### Lattice parameter a and maximum zone-centre phonon frequency without LO shift of crystals of space group P3m1 that contain tellurium

Using SevenNet-0+D3(BJ) as implemented in SevenNet, the lattice parameter a and maximum zone-centre phonon frequency without LO shift of 8 crystals of space group P3m1 that contain tellurium were calculated. The results are shown below.

| crystal | a (Å) | max. phonon at Γ, no LO shift (cm⁻¹) |
|---|---|---|
| GaBi5Te5Se4 | 4.21 | 167 |
| Bi5AsTe3Se3 | 4.25 | 170 |
| Bi5AsTe5Se4 | 4.20 | 173 |
| CaZnCdTe3 | 4.58 | 218 |
| Zn4TeSe3 | 4.07 | 219 |
| Ga3InTe4 | 4.15 | 250 |
| W4Te3S5 | 3.27 | 398 |
| Al4TeSeS2 | 3.69 | 457 |

The lattice parameter a is largest for CaZnCdTe3 and smallest for W4Te3S5, with values of 4.58 Å and 3.27 Å. The maximum zone-centre phonon frequency without LO shift and the lattice parameter a tend to move in opposite directions: a higher maximum zone-centre phonon frequency without LO shift usually comes with a smaller lattice parameter a. For CaZnCdTe3 (maximum zone-centre phonon frequency without LO shift 218 cm⁻¹, lattice parameter a 4.58 Å) and GaBi5Te5Se4 (maximum zone-centre phonon frequency without LO shift 167 cm⁻¹, lattice parameter a 4.21 Å), the tendency fails: the higher maximum zone-centre phonon frequency without LO shift belongs to CaZnCdTe3, yet its lattice parameter a is larger.